The table below lists the net spin moment per atom and work function of 10 films that contain vanadium, all calculated with LDA in SIESTA 5.4.2. The structures used here had been relaxed beforehand with a different method, PBEsol.

```
crystal          crystal structure                     film  net moment per atom (μB)  work function (eV)
VO2(100)                  P4_2/mnm                    4.5 Å                      0.33                 5.6
TiVO4(010)                    Cmmm                   13.0 Å                      0.17                 5.5
VPtSi(110)            half-Heusler                    4.1 Å                      0.34                 4.5
Li4VFeO4F2(100)                  –   9 Å, Fe at the surface                      0.31                 4.5
VAl3(100)                   I4/mmm                    7.5 Å                      0.10                 4.4
Li4VMnO4F2(100)                  –   9 Å, Mn at the surface                      0.33                 4.4
V2Ga4Pb(100)                     –   9 Å, Pb at the surface                      0.00                 4.0
SrVPbO4(001)                     –  13 Å, Pb at the surface                      0.11                 2.9
Zr2VN3(010)                   Immm                    8.9 Å                      0.00                 2.8
SrCaVO4(001)                     –  13 Å, Ca at the surface                      0.10                 2.5
```

VO2(100) and TiVO4(010) have nearly the same work function (5.6 eV and 5.5 eV), but their net spin moment per atom differs clearly: 0.33 μB against 0.17 μB. A larger work function mostly comes with a larger net spin moment per atom in this table, though not in every case. Exceptions exist. Take TiVO4(010): its work function, 5.5 eV, is larger than that of Li4VMnO4F2(100), 4.4 eV. Yet its net spin moment per atom, 0.17 μB, is smaller than that of Li4VMnO4F2(100), 0.33 μB. Likewise, the work function of V2Ga4Pb(100) (4.0 eV) is larger than that of SrCaVO4(001) (2.5 eV), yet the net spin moment per atom of V2Ga4Pb(100) is smaller, at 0.00 μB against 0.10 μB.